Fermi velocity and c-axis Drude plasma energy of crystals of space group R3m that contain carbon

The table below lists Fermi velocity and c-axis Drude plasma energy for 10 crystals of space group R3m that contain carbon, all calculated with PBEsol in Quantum ESPRESSO 7.5.

```
crystal  mean Fermi velocity (×10⁵ m/s)  c-axis Drude plasma energy (eV)
HfTaCN                             7.88                              5.7
TaNbCN                             7.87                              4.7
HfTiCN                             6.73                              6.2
TiNbCN                             6.42                              5.2
Nb2AlC                             4.89                              2.3
HfTiSiC                            4.85                              4.1
Ti2AlC                             4.08                              1.5
HfMoC                              3.33                              4.0
ZrVC                               3.08                              4.4
TiNbAsC                            2.98                              1.6
```

The c-axis Drude plasma energy runs from 1.5 eV for Ti2AlC up to 6.2 eV for HfTiCN. Fermi velocity and c-axis Drude plasma energy tend to go up together here: where the Fermi velocity is higher, the c-axis Drude plasma energy is mostly higher as well.

Not every pair follows it. For Nb2AlC the Fermi velocity is 4.89 ×10⁵ m/s and for ZrVC it is 3.08 ×10⁵ m/s, but the c-axis Drude plasma energy of Nb2AlC (2.3 eV) is lower than that of ZrVC (4.4 eV). The 4 crystals that contain nitrogen have a mean c-axis Drude plasma energy of 5.5 eV. For the others the mean is 3.0 eV.